Computed mean nearest-neighbour distance and surface energy for a set of films that contain magnesium

The following table gives the mean nearest-neighbour distance and surface energy of 10 films that contain magnesium, as calculated in SevenNet 0.13.0 with SevenNet-0+D3(BJ).

| crystal | crystal structure | film | mean nearest-neighbour distance (Å) | surface energy (J/m²) |
|---|---|---|---|---|
| Mg2ZnO3(001) | Immm | 18.1 Å | 2.077 | 2.49 |
| MgSiO3(001) | C2/m | 11.1 Å | 1.699 | 1.76 |
| MgZnO2(11-20) | P3m1 | 8.2 Å | 1.937 | 1.45 |
| MgSiN2(11-20) | P3m1 | 7.8 Å | 1.774 | 1.36 |
| MgZn2O3(100) | Cmc2_1 | 14.6 Å | 1.957 | 1.24 |
| Mg6SiGe2(100) | Immm | 9.1 Å | 2.712 | 1.00 |
| Mg2ZnCdS4(11-20) | P3m1 | 10.1 Å | 2.384 | 0.71 |
| MgCdS2(11-20) | R3m | 8.1 Å | 2.426 | 0.70 |
| MgSe(110) | zinc blende | 8.4 Å | 2.521 | 0.69 |
| MgHgTe2(11-20) | R3m | 9.2 Å | 2.755 | 0.36 |

At the upper end of the mean nearest-neighbour distance values is MgHgTe2(11-20), with 2.755 Å. At the lower end is MgSiO3(001), with 1.699 Å. In most cases, a higher surface energy goes together with a smaller mean nearest-neighbour distance. Compare Mg2ZnO3(001) and MgSiN2(11-20): the surface energy is higher for Mg2ZnO3(001) (2.49 J/m² as opposed to 1.36 J/m²), yet the mean nearest-neighbour distance of Mg2ZnO3(001) is larger, at 2.077 Å against 1.774 Å.